## Calculated distance to the site's neighbours, change in volume per atom and substitution energy for point defects in crystals that contain nickel

The table below gives the distance to the site's neighbours, change in volume per atom and substitution energy of 7 point defects in crystals that contain nickel, calculated with r2SCAN+SOC in the unnamed plane-wave code.

```
crystal,crystal structure,defect,mean distance to neighbours (Å),change in volume (%),substitution energy (eV)
InNi,CsCl type,"Al-doped, cell of 32 atoms",2.56,-1.234,-0.770
In2Ni3Se2,R-3m,"S-doped, cell of 28 atoms",2.14,-0.760,-0.471
NiSi2,fluorite,"Pt-doped, cell of 48 atoms",2.57,0.396,-1.324
InNi3Sn2,P6/mmm,"Pb-doped, cell of 36 atoms",2.66,0.485,0.829
Al3Ni2,P-3m1,"Sn-doped, cell of 30 atoms",2.74,1.557,0.764
LiNi2P2,I4/mmm,"Cd-doped, cell of 25 atoms",2.93,1.948,1.825
NiSi,P2_13,"Bi-doped, cell of 32 atoms",2.81,7.596,3.408
```

The largest distance to the site's neighbours in the table belongs to Cd-doped LiNi2P2, at 2.93 Å, and the smallest to S-doped In2Ni3Se2, at 2.14 Å. On the whole, distance to the site's neighbours and change in volume per atom move in the same direction here. Crystals with a larger distance to the site's neighbours mostly show a larger change in volume per atom. Al-doped InNi and S-doped In2Ni3Se2 run against this: Al-doped InNi has the larger distance to the site's neighbours (2.56 Å against 2.14 Å), yet its change in volume per atom is smaller (-1.234 % against -0.760 %). Among the crystals that contain indium, of which there are 3, the distance to the site's neighbours averages 2.45 Å. The rest of the table averages 2.76 Å.

The defects are neutral, and their energies are for atoms exchanged with the pure elements.